For 18 crystals of space group Cmcm, the table gives the density and formation energy as calculated with r2SCAN+D3(BJ)-ATM in the unnamed plane-wave code. The mean atomic mass requires no calculation beyond the formula.

```
crystal   density (g/cm³)  formation energy (eV/atom)  mean atomic mass (u)
Hf3AlN              11.61                       -1.07                115.29
Zr2HfAlN             7.82                       -1.11                 80.39
BaPdS2O              5.37                       -1.26                 64.77
Zr3AlN               6.03                       -1.12                 62.93
BaZnSO               5.40                       -2.11                 62.69
SrPdS2O              4.94                       -1.20                 54.83
KY2CuS4              3.79                       -2.02                 51.09
NaY2CuS4             3.83                       -1.96                 49.07
TaPO4                7.03                       -2.36                 45.99
CaPdS2O              4.37                       -1.11                 45.32
NbCl5                2.89                       -1.08                 45.03
YSc2N3               4.91                       -2.11                 36.81
MgZr2O5              4.44                       -3.53                 35.84
NbPO4                4.75                       -2.42                 31.31
AsPO4                3.92                       -1.69                 28.32
MgTi2O5              3.68                       -3.31                 25.00
VPO4                 3.79                       -2.56                 24.32
CaSO4                3.00                       -2.45                 22.69
```

The highest density belongs to Hf3AlN (11.61 g/cm³), the lowest density to NbCl5 (2.89 g/cm³). Crystals with a higher density mostly have a higher mean atomic mass as well. Compare NbPO4 with KY2CuS4: the density is 4.75 g/cm³ and 3.79 g/cm³, so NbPO4 has the higher density. The mean atomic mass of NbPO4 (31.31 u) is nevertheless lower than that of KY2CuS4 (51.09 u). KY2CuS4 has heavier atoms than NbPO4 and is nevertheless less dense. Its atoms take up more room, 22.4 Å³ per atom compared with 10.9 Å³, and since density is mean atomic mass over volume per atom, this is what makes KY2CuS4 the less dense crystal. YSc2N3 and NaY2CuS4 deviate too: the higher density belongs to YSc2N3 (4.91 g/cm³, against 3.83 g/cm³ for NaY2CuS4), but so does the lower mean atomic mass (36.81 u, against 49.07 u). Although the atoms of NaY2CuS4 are heavier on average than those of YSc2N3, the density of NaY2CuS4 is lower. This follows from the volume per atom, which is 21.3 Å³ for NaY2CuS4 and 12.4 Å³ for YSc2N3. Since density is mean atomic mass over volume per atom, the larger volume accounts for the difference. Series with one element going down a group: CaPdS2O 4.37 g/cm³, SrPdS2O 4.94 g/cm³, BaPdS2O 5.37 g/cm³. The density rises throughout.